## Density of states near the Fermi level and work function of single layers that contain tellurium

The table collects LDA results from GPAW 26.7.0 for the density of states near the Fermi level and work function of 9 single layers that contain tellurium. The calculations start from structures relaxed with PBE+D3(BJ).

```
crystal      DOS within 0.2 eV of the Fermi level (states/eV per atom)  work function (eV)
TiTe2                                                             0.49               4.969
IrTe2                                                             0.87               5.111
HfTe2                                                             0.30               4.982
PtTe                                                              0.60               4.807
TaTe2                                                             0.70               4.673
ZrTe2                                                             0.35               5.127
ZrTeSe                                                            0.27               5.197
ZrHf2Te3Se3                                                       0.20               5.136
ZrMoTe2Se2                                                        0.45               4.986
```

IrTe2 has the highest density of states near the Fermi level in the table (0.87 states/eV per atom), and ZrHf2Te3Se3 has the lowest density of states near the Fermi level (0.20 states/eV per atom). The data show a broad trend in which the work function is smaller where the density of states near the Fermi level is higher. The tendency does not hold for IrTe2 and TiTe2. With a density of states near the Fermi level of 0.87 states/eV per atom, IrTe2 exceeds TiTe2 (0.49 states/eV per atom) in this respect, but its work function of 5.111 eV is larger than that of TiTe2, which is 4.969 eV. Averaged over the 4 crystals that contain zirconium, the density of states near the Fermi level is 0.32 states/eV per atom, compared with 0.59 states/eV per atom for the rest.